### Calculated electron affinity and minimum direct gap of films with (001) faces

For 13 films with (001) faces, the electron affinity and minimum direct gap were calculated with WC using SIESTA. The results are given below. Prior to these calculations, the structures were relaxed with PBEsol.

```
crystal         crystal structure                               film  electron affinity (eV)  minimum direct gap (eV)
SiGe2Cl(001)                    –  10 Å, H-capped, Cl at the surface                   4.851                    0.717
Zr3S2O4(001)                    –              8 Å, S at the surface                   5.194                    1.587
CaTe(001)               rock salt                             15.7 Å                   2.744                    1.763
TiO2(001)                    Pnma                              4.5 Å                   4.015                    2.192
ZrTiO4(001)                  P2/c                              7.6 Å                   3.466                    2.413
HfGeO4(001)                  P2/c                              9.9 Å                   2.991                    2.532
HfTiO4(001)                  P2/c                              5.1 Å                   3.018                    2.870
SiGeN2O(001)                 P2_1                             19.2 Å                   3.608                    3.062
BaLa2HfO6(001)             P2_1/c                             13.1 Å                   0.458                    3.433
ZrHfO4(001)                  P2_1                              5.2 Å                   0.959                    3.563
LaScO3(001)                  Pnma                             11.3 Å                   1.829                    3.643
CsSrBr3(001)                 Pnma                             12.1 Å                   1.964                    4.276
Na2SO4(001)                  Fddd                              9.3 Å                   1.784                    5.028
```

- The electron affinity ranges from 0.458 eV for BaLa2HfO6(001) to 5.194 eV for Zr3S2O4(001).
- In most cases, a larger electron affinity goes with a smaller minimum direct gap.
- The tendency does not hold for SiGeN2O(001) and CaTe(001). Although SiGeN2O(001) has the larger electron affinity, 3.608 eV compared with 2.744 eV, its minimum direct gap of 3.062 eV is larger than the 1.763 eV of CaTe(001).
- For the 4 crystals that contain hafnium, the mean electron affinity is 1.857 eV. For the remaining crystals it is 3.273 eV.